Here we have calculated the band gap and mean nearest-neighbour distance for 13 crystals that contain hafnium, using r2SCAN+D3(BJ) as the method and the unnamed code as the program, and collected the results in a table. One column needs no calculation at all: the mean atomic mass comes straight from the formula of each crystal.

| crystal | structure | band gap (eV) | mean atomic mass (u) | mean nearest-neighbour distance (Å) |
|---|---|---|---|---|
| HfVN2 | P4/mmm | 0.0 | 64.4 | 2.1695 |
| HfN | rock salt | 0.0 | 96.2 | 2.2561 |
| Hf4Te7S | P3m1 | 0.0 | 136.6 | 2.7662 |
| HfV3N4 | Pm-3m | 0.0 | 48.4 | 2.1115 |
| HfTe2 | CdI2 type | 0.0 | 144.6 | 2.8810 |
| Hf3VN4 | Pm-3m | 0.0 | 80.3 | 2.2299 |
| Hf4Te5S3 | Cm | 0.0 | 120.7 | 2.6746 |
| Hf2TeS3 | P-3m1 | 0.4 | 96.8 | 2.5989 |
| HfSe2 | CdI2 type | 0.8 | 112.1 | 2.6675 |
| Hf2Sn2SeS7 | P3m1 | 1.0 | 74.8 | 2.5676 |
| HfS2 | CdI2 type | 1.3 | 80.9 | 2.5403 |
| HfSiO4 | I4_1/amd | 6.0 | 45.1 | 1.7019 |
| Li2HfF6 | P-31m | 8.3 | 34.0 | 1.9939 |

As a rule of thumb for this table, a larger mean nearest-neighbour distance mostly comes with a higher mean atomic mass, even if not every pair of crystals follows it. An exception can be found in Hf2Sn2SeS7 and HfN. With 2.5676 Å, Hf2Sn2SeS7 has a larger mean nearest-neighbour distance than HfN with 2.2561 Å, yet its mean atomic mass (74.8 u) is lower than the mean atomic mass of HfN (96.2 u). Of all the crystals listed, HfTe2 has the largest mean nearest-neighbour distance (2.8810 Å) and HfSiO4 the smallest (1.7019 Å).